For 9 crystals of space group P3m1, the net spin moment per atom and mean nearest-neighbour distance given below were calculated with PBEsol, using VASP 6.6.1.

```
crystal	net moment per atom (μB)	mean nearest-neighbour distance (Å)
EuSnSb2	1.70	2.8648
Al2Co5Cu	0.81	2.4286
CoNi2Cu2Rh	0.53	2.4741
Ce2AsN	0.50	2.4413
Co3Ag5PdSn3	0.32	2.6512
CoNiSn	0.18	2.4947
FeNiPBr	0.06	2.3202
ZrTiMo2N4	0.05	2.1442
MgZn2CuO4	0.05	1.9566
```

The largest and smallest values of the mean nearest-neighbour distance are those of EuSnSb2 (2.8648 Å) and MgZn2CuO4 (1.9566 Å). Where the net spin moment per atom is larger, the mean nearest-neighbour distance is mostly larger too. Al2Co5Cu departs from this tendency: its net spin moment per atom is larger than that of Co3Ag5PdSn3 (0.81 μB against 0.32 μB), yet its mean nearest-neighbour distance is smaller (2.4286 Å against 2.6512 Å).